I computed the ionisation energy, electron affinity and band gap of 7 films with (110) faces at the r2SCAN+D3(BJ) level with VASP 6.6.1, and the table below summarizes the values. All calculations used structures that had previously been relaxed with PBEsol.

```
crystal       crystal structure    film  ionisation energy (eV)  electron affinity (eV)  band gap (eV)
HgSe(110)           zinc blende  13.1 Å                   5.447                    5.00          0.449
BP(110)             zinc blende   9.6 Å                   5.780                    5.03          0.752
CaGeN2(110)               I-42d   7.7 Å                   4.721                    2.33          2.389
MgS(110)              rock salt   7.3 Å                   5.435                    3.05          2.390
GaCuSe2(110)              I-42d   5.9 Å                   5.486                    4.71          0.775
SnS2(110)                 I-42d  12.2 Å                   6.755                    4.86          1.895
InAs(110)           zinc blende  12.9 Å                   5.103                    4.19          0.911
```

Looking at the band gaps and electron affinities together, a larger band gap is mostly accompanied by a smaller electron affinity. For BP(110) and HgSe(110), the trend is reversed: BP(110) has the larger band gap of the two (0.752 eV and 0.449 eV), but the electron affinity of BP(110) (5.03 eV) is larger than that of HgSe(110) (5.00 eV). Of the crystals in the table, MgS(110) has the largest band gap (2.390 eV) and HgSe(110) the smallest (0.449 eV).